The table lists 6 crystals with the fcc structure with their elastic constant C12, lattice parameter a and density of states near the Fermi level, calculated with WC in SIESTA.

| crystal | C12 (GPa) | a (Å) | DOS within 0.2 eV of the Fermi level (states/eV per atom) |
|---|---|---|---|
| Pt | 252 | 3.93 | 1.816 |
| Ti | 112 | 4.06 | 1.652 |
| Fe | 100 | 3.42 | 1.584 |
| Rh | 207 | 3.79 | 1.313 |
| Pb | 42 | 4.98 | 0.492 |
| Cd | 49 | 4.36 | 0.350 |

- The elastic constant C12 and the density of states near the Fermi level tend to rise together: a higher elastic constant C12 usually means a higher density of states near the Fermi level.
- The tendency does not hold for Rh and Ti. Although Rh has the higher elastic constant C12, 207 GPa compared with 112 GPa, its density of states near the Fermi level of 1.313 states/eV per atom is lower than the 1.652 states/eV per atom of Ti.
- Pt has the highest density of states near the Fermi level in the table, 1.816 states/eV per atom, and Cd the lowest, 0.350 states/eV per atom.